### Effective electron mass, volume per atom, formation energy and minimum direct gap for a set of crystals that contain barium

PBEsol calculations in VASP 6.6.1 give the effective electron mass, volume per atom, formation energy and minimum direct gap of the 9 crystals that contain barium listed here.

| crystal | structure | electron mass (mₑ) | volume per atom (Å³) | formation energy (eV/atom) | minimum direct gap (eV) |
|---|---|---|---|---|---|
| BaScNbPbO6 | R3 | 0.850 | 13.55 | −2.8316 | 2.85 |
| BaSrScNbO6 | R3 | 0.678 | 13.38 | −3.2537 | 2.97 |
| Ba3CaTa2O9 | P-3m1 | 0.615 | 14.60 | −3.1421 | 3.38 |
| Cs2Ba2BrCl5 | Cmmm | 0.454 | 43.20 | −2.2568 | 4.46 |
| BaCaSb4O12 | P-31m | 0.405 | 14.64 | −2.0048 | 3.00 |
| BaMgZrHfO6 | Pmmm | 0.382 | 13.92 | −3.0454 | 2.06 |
| BaBeTe2 | R-3m | 0.368 | 29.28 | −0.5946 | 0.90 |
| Ba2TlPCl2 | P-6m2 | 0.366 | 33.27 | −1.3833 | 0.68 |
| BaSnS2 | R-3m | 0.267 | 28.14 | −1.2181 | 1.26 |

The effective electron mass ranges from 0.267 mₑ for BaSnS2 to 0.850 mₑ for BaScNbPbO6. Crystals with a higher formation energy mostly have a smaller effective electron mass. One exception is BaScNbPbO6. Its formation energy is higher than that of Ba3CaTa2O9, −2.8316 eV/atom against −3.1421 eV/atom, but its effective electron mass is larger, 0.850 mₑ against 0.615 mₑ. One more counterexample is given by Cs2Ba2BrCl5 and BaMgZrHfO6. The formation energy of Cs2Ba2BrCl5, −2.2568 eV/atom, is higher than the −3.0454 eV/atom of BaMgZrHfO6, yet the effective electron mass of Cs2Ba2BrCl5, 0.454 mₑ, is larger than the 0.382 mₑ of BaMgZrHfO6. Averaged over the 5 crystals that contain oxygen, the effective electron mass is 0.586 mₑ, against 0.364 mₑ for the others. Such calculations leave open whether all of these crystals can be made. Several exist only on paper.